## Films with (11-20) faces and their mean nearest-neighbour distance and surface energy

Listed here are 9 films with (11-20) faces together with their mean nearest-neighbour distance and surface energy, each value having been calculated at the PET-OMat-S level in UPET.

```
crystal,crystal structure,film,mean nearest-neighbour distance (Å),surface energy (J/m²)
Fe2TeSe(11-20),P-6m2,8.0 Å,2.490,0.15
InHg(11-20),R-3m,9.3 Å,3.085,0.28
GaSe(11-20),NiAs type,5.8 Å,2.727,0.33
KMgAs(11-20),P6_3mc,6.7 Å,2.772,0.38
Ga3In2P5(11-20),R3m,7.9 Å,2.416,0.60
BP(11-20),wurtzite,8.0 Å,1.918,1.70
Ti2Pt2SiGe(11-20),R3m,6.2 Å,2.496,1.89
ZrNbN2(11-20),P-6m2,9.2 Å,2.164,2.12
Cr2AlC(11-20),P6_3/mmc,5.6 Å,2.093,2.60
```

As a rule, those crystals whose mean nearest-neighbour distance is larger have a surface energy that is lower. An exception is KMgAs(11-20) compared with Fe2TeSe(11-20). Its mean nearest-neighbour distance is larger: 2.772 Å versus 2.490 Å. Its surface energy is higher: 0.38 J/m² versus 0.15 J/m². A further counterexample is provided by Ti2Pt2SiGe(11-20) and Ga3In2P5(11-20). Although the mean nearest-neighbour distance of Ti2Pt2SiGe(11-20) is larger (2.496 Å against 2.416 Å), its surface energy is higher, at 1.89 J/m² as opposed to 0.60 J/m² for Ga3In2P5(11-20). With mean nearest-neighbour distances of 2.490 Å and 2.496 Å, Fe2TeSe(11-20) and Ti2Pt2SiGe(11-20) are almost alike in this respect, whereas their surface energies, 0.15 J/m² and 1.89 J/m², are clearly apart.